This data set lists the mean nearest-neighbour distance, density of states near the Fermi level and work function of 12 films that contain carbon, all calculated with PBEsol in GPAW 26.7.0.

```
crystal	crystal structure	film	mean nearest-neighbour distance (Å)	DOS within 0.2 eV of the Fermi level (states/eV per atom)	work function (eV)
ZrC(001)	–	9 Å, Zr at the surface	2.2823	0.16	4.0
Ta2GaC(10-10)	P6_3/mmc	8.0 Å	2.2790	0.58	4.3
NbC(001)	rock salt	11.1 Å	2.1675	0.36	3.8
Nb2C(100)	–	11 Å, Nb at the surface	2.1348	0.73	3.4
MoC(10-10)	–	8 Å, C at the surface	2.1204	0.42	4.7
Ge3C(10-10)	P6_3mc	15.6 Å	2.1131	0.19	4.7
SiGeC(11-20)	P3m1	5.0 Å	1.9620	0.46	4.9
LiMoC2(11-20)	R-3m	7.7 Å	1.9497	0.27	4.8
SnC(001)	Pnnm	7.1 Å	1.8115	0.27	4.5
Ca5Ge2C3O5(100)	–	9 Å, Ge at the surface	1.7693	0.47	4.0
LaC2(100)	I4/mmm	9.7 Å	1.7375	0.35	2.9
Na3C2O4(010)	–	8 Å, C at the surface	1.5786	0.36	3.2
```

In this table, the mean nearest-neighbour distance and the work function show no clear relation to each other. Among the crystals listed, the largest work function belongs to SiGeC(11-20) (4.9 eV) and the smallest work function to LaC2(100) (2.9 eV).